**Volume per atom and maximum zone-centre phonon frequency without LO shift of crystals of four elements**

This page collects calculated volume per atom and maximum zone-centre phonon frequency without LO shift for 11 crystals of four elements. The calculations used r2SCAN in the unnamed plane-wave code.

```
crystal             volume per atom (Å³)  max. phonon at Γ, no LO shift (cm⁻¹)
Na2Au2TeSe (P4mm)                 23.301                                167.52
TaAgPtRu (F-43m)                  15.724                                201.54
K2Ag2GeSe4 (Fddd)                 28.097                                283.52
AlInSbAs (Pm)                     28.709                                337.40
NaScZn4P4 (P2/m)                  17.733                                343.21
AlGaInP3 (Imm2)                   22.074                                433.63
KTi2PC (P4mm)                     22.056                                578.14
Mg2ZnCdO4 (P4mm)                  10.564                                587.26
TiTaNb2C4 (P4/mmm)                10.962                                604.26
Hf3Al2WC2 (P3m1)                  15.520                                628.43
Ga4CN2O (I-42m)                   11.749                                781.46
```

The volume per atom and the maximum zone-centre phonon frequency without LO shift tend to move in opposite directions. The tendency does not hold for AlGaInP3 compared with TaAgPtRu. AlGaInP3 has the larger volume per atom, 22.074 Å³ against 15.724 Å³. Its maximum zone-centre phonon frequency without LO shift of 433.63 cm⁻¹ is still higher than the 201.54 cm⁻¹ of TaAgPtRu. AlInSbAs has the largest volume per atom here (28.709 Å³). Mg2ZnCdO4 has the smallest (10.564 Å³).